Computed density and mean nearest-neighbour distance for a set of crystals that contain indium

For 12 crystals that contain indium we collect here the density and mean nearest-neighbour distance, obtained from calculations with MACE-MPA-0+D3(BJ) in MACE 0.3.16. The mean atomic mass is included for reference. It comes from the formula, not from the calculations.

```
crystal	structure	density (g/cm³)	mean atomic mass (u)	mean nearest-neighbour distance (Å)
In6Te3Se2S	Cm	5.443	105	2.713
In5Sb2As3	I-4m2	5.576	104	2.709
GaInAs2	P3m1	5.354	84	2.511
In3AsP2	P3m1	4.970	80	2.572
Al2GaInTeSe3	Cm	4.611	75	2.500
AlIn3B2As4P2	C2	4.859	63	2.318
Ga2InP3	P3m1	4.329	58	2.409
YScIn2N4	P3m1	5.532	52	2.152
AlInCu2O4	P2/m	5.766	42	1.898
ScInO3	R-3c	5.534	42	2.071
ScInO3	Pmn2_1	6.123	42	2.152
ScAl2InN4	P4mm	5.395	34	2.000
```

- There is a general tendency for the mean atomic mass to be higher where the mean nearest-neighbour distance is larger.
- Compare In3AsP2 with GaInAs2. Although In3AsP2 has the larger mean nearest-neighbour distance (2.572 Å versus 2.511 Å), its mean atomic mass of 80 u is lower than that of GaInAs2, which is 84 u.
- The mean nearest-neighbour distance is largest for In6Te3Se2S (2.713 Å) and smallest for AlInCu2O4 (1.898 Å).